Computed density of states near the Fermi level and substitution energy for germanium-doped crystals

Below are 10 germanium-doped crystals, each with its density of states near the Fermi level and substitution energy as calculated with PBEsol in CP2K.

```
crystal   crystal structure                                                                defect  DOS within 0.4 eV of the Fermi level (states/eV per atom)  substitution energy (eV)
Zr2InN             P6_3/mmc                                            Ge-doped, cell of 32 atoms                                                       0.39                      -0.2
Mg2AsH               P4/mmm                                            Ge-doped, cell of 32 atoms                                                       0.13                       1.4
Ti2SnC             P6_3/mmc  Ge-doped, +1.6% biaxial strain in the (0001) plane, cell of 32 atoms                                                       0.49                      -0.2
Hg2AsI                  R3m                                            Ge-doped, cell of 28 atoms                                                       0.11                       0.2
Ti5Si3             P6_3/mcm                                            Ge-doped, cell of 32 atoms                                                       0.69                       0.3
Ti3IrSi4                 Pm                                            Ge-doped, cell of 32 atoms                                                       0.56                       0.6
Si5C                  I-4m2                                            Ge-doped, cell of 54 atoms                                                       0.09                       0.2
CaSb2                  Cmcm                                            Ge-doped, cell of 24 atoms                                                       0.32                       0.3
Al4CuRu                R-3m                                            Ge-doped, cell of 24 atoms                                                       0.36                       0.0
CoNiSi4                R-3m                                            Ge-doped, cell of 24 atoms                                                       0.20                       0.7
```

The density of states near the Fermi level ranges from 0.09 states/eV per atom for Ge-doped Si5C to 0.69 states/eV per atom for Ge-doped Ti5Si3. Across these crystals, knowing the density of states near the Fermi level tells little about the substitution energy. For the 3 crystals that contain titanium, the mean density of states near the Fermi level comes to 0.58 states/eV per atom. The remaining crystals average 0.23 states/eV per atom.

The defects are neutral, and their energies refer to atoms exchanged with the pure elements.